A table of outward shift of the neighbours and maximum atomic spin moment for point defects in crystals that contain yttrium

I ran PBE calculations in the unnamed plane-wave code for 10 point defects in crystals that contain yttrium, and the table below gives the outward shift of the neighbours and maximum atomic spin moment that came out of them.

```
crystal     crystal structure                                              defect  mean outward shift of neighbours (Å)  max. spin moment of an atom (μB)
LaYTa2O8                   C2    Y-on-Ta antisite (site 1 of 2), cell of 24 atoms                                  0.27                              0.36
YTaO4                    P2/c                         Y vacancy, cell of 23 atoms                                  0.16                              0.44
YNi5                   P6/mmm    Y-on-Ni antisite (6-fold site), cell of 36 atoms                                  0.14                              0.29
EuY2Se4                 I-42d                        Se vacancy, cell of 27 atoms                                 -0.02                              6.77
YGa2N3                   P3m1          Ga vacancy (site 1 of 2), cell of 23 atoms                                  0.29                              0.59
YSc4N5                   C2/m          Sc vacancy (site 2 of 2), cell of 49 atoms                                  0.18                              0.16
YGa9In2N12                 P1          Ga vacancy (site 4 of 9), cell of 23 atoms                                  0.15                              0.53
YGa5Co                 P4/mmm  Co-on-Ga antisite (12-fold site), cell of 28 atoms                                 -0.09                              1.19
Y2P3H6F3                 P321                         F vacancy, cell of 41 atoms                                  0.07                              0.06
Y2O3                     Ia-3           Y vacancy (site 1 of 2), cell of 39 atoms                                  0.25                              0.35
```

As far as this table goes, the maximum atomic spin moment shows no clear dependence on the outward shift of the neighbours. Of all the crystals in the table, the Se vacancy in EuY2Se4 has the largest maximum atomic spin moment, at 6.77 μB, while the F vacancy in Y2P3H6F3 has the smallest, at 0.06 μB.